For 9 crystals of three elements, the table reports the volume per atom and net spin moment per atom, computed at the PBE level in VASP 6.6.1. Mean atomic masses are derived from the formulas and do not depend on the calculations.

| crystal | structure | volume per atom (Å³) | net moment per atom (μB) | mean atomic mass (u) |
|---|---|---|---|---|
| ScCrB4 | Pmmm | 8.74 | 0.19 | 23.37 |
| TiNbO4 | P-4m2 | 10.55 | 0.16 | 34.13 |
| Co4GeP8 | I4_1/a | 14.59 | 0.00 | 42.78 |
| VFeP | Pnma | 11.44 | 0.00 | 45.92 |
| NbCo2P | I4_1/amd | 12.49 | 0.00 | 60.44 |
| La8Ni5B12 | C2/m | 17.16 | 0.00 | 61.38 |
| Ca4In5Ni19 | Pm | 14.91 | 0.10 | 66.06 |
| Ca3Fe3Sb4 | Fdd2 | 23.90 | 0.00 | 77.48 |
| Ti5Mn2Os21 | P-3m1 | 14.31 | 0.01 | 155.14 |

The volume per atom ranges from 8.74 Å³ for ScCrB4 to 23.90 Å³ for Ca3Fe3Sb4. As a tendency, the mean atomic mass is higher for crystals whose volume per atom is larger. The tendency does not hold for La8Ni5B12 and Ti5Mn2Os21. Although the volume per atom of La8Ni5B12 is larger (17.16 Å³ compared with 14.31 Å³), its mean atomic mass, 61.38 u, is lower than that of Ti5Mn2Os21, 155.14 u. Co4GeP8 and Ti5Mn2Os21 have nearly the same volume per atom (14.59 Å³ and 14.31 Å³) but clearly different values of the mean atomic mass (42.78 u and 155.14 u).